# A table of distance to the site's neighbours, maximum gap near the Fermi level and change in volume per atom for point defects in crystals that contain sulfur

For 11 point defects in crystals that contain sulfur, distance to the site's neighbours, maximum gap near the Fermi level and change in volume per atom were computed with the unnamed code at the PBE+D3(BJ) level and are collected below.

```
crystal     crystal structure                                                             defect  mean distance to neighbours (Å)  max. gap near the Fermi level (eV)  change in volume (%)
WSeS                     P3m1                                         As-doped, cell of 36 atoms                            2.544                                 0.2                 -0.45
ZrHfSe2S2                P3m1                   25% In, +2.4% biaxial strain in the (0001) plane                            2.707                                 0.3                 -0.68
Ga3InSe3S                P3m1                                                            3.7% Cd                            2.612                                 0.3                  0.11
ZrS2                CdI2 type                                          P-doped, cell of 27 atoms                            2.582                                 0.3                 -1.60
WTeS                      R3m                                         Cl-doped, cell of 36 atoms                            2.508                                 0.5                  0.14
MoSeS                   P-6m2                                          V-doped, cell of 24 atoms                            2.360                                 0.6                 -1.05
BiSb3Te3S3                R3m                                         Ge-doped, cell of 30 atoms                            2.639                                 0.6                 -1.64
WMoSe2S2                   Cm                                         Sb-doped, cell of 36 atoms                            2.710                                 0.6                  1.05
SnSeS                    P3m1                                         Br-doped, cell of 27 atoms                            2.897                                 0.8                  2.21
ZrHfS4                   P2/m  Cl-doped, +2% biaxial strain in the (100) plane, cell of 24 atoms                            2.727                                 1.0                  0.52
HfS2                CdI2 type                                         Bi-doped, cell of 27 atoms                            2.741                                 1.0                  1.20
```

With 2.897 Å, the distance to the site's neighbours of Br-doped SnSeS is the largest in the set. At the other end, V-doped MoSeS has 2.360 Å. The data show a tendency for distance to the site's neighbours to be larger where change in volume per atom is larger. For Cl-doped WTeS and Ge-doped BiSb3Te3S3, the trend is reversed: 0.14 % against -1.64 % in change in volume per atom, but 2.508 Å against 2.639 Å in distance to the site's neighbours, so the distance to the site's neighbours of Cl-doped WTeS is smaller.